For 10 crystals of space group P4/mmm, the density of states near the Fermi level and density listed here come from calculations with PBE, carried out in VASP. The mean atomic mass does not come from the calculations at all but simply from the composition in the formula.

| crystal | mean atomic mass (u) | DOS within 0.2 eV of the Fermi level (states/eV per atom) | density (g/cm³) |
|---|---|---|---|
| LiTi2GaO6 | 26.84 | 0.326 | 3.92 |
| Ca2NbRuO6 | 37.01 | 0.243 | 4.90 |
| LaYTi2O6 | 41.95 | 0.423 | 5.78 |
| SrFeO2 | 43.87 | 0.507 | 5.37 |
| Ca2NbBiO6 | 47.80 | 0.137 | 5.25 |
| PrMn2Ge2C | 68.01 | 1.599 | 7.84 |
| MgIn | 69.56 | 0.410 | 4.90 |
| HfTi3 | 80.52 | 1.785 | 7.19 |
| Ba3CaAs2O | 88.27 | 0.205 | 4.01 |
| MgPb | 115.75 | 0.449 | 7.27 |

The density spans a range from 3.92 g/cm³ for LiTi2GaO6 up to 7.84 g/cm³ for PrMn2Ge2C. There is a general trend linking the two properties. Crystals whose density is higher mostly have a density of states near the Fermi level that is higher too.

Not every crystal follows suit. Although Ca2NbBiO6 exceeds LiTi2GaO6 in density, with 5.25 g/cm³ against 3.92 g/cm³, its density of states near the Fermi level of 0.137 states/eV per atom is lower than that of LiTi2GaO6, which is 0.326 states/eV per atom. A near tie in density (7.19 g/cm³ for HfTi3, 7.27 g/cm³ for MgPb) does not carry over to the density of states near the Fermi level, which is 1.785 states/eV per atom for HfTi3 and 0.449 states/eV per atom for MgPb.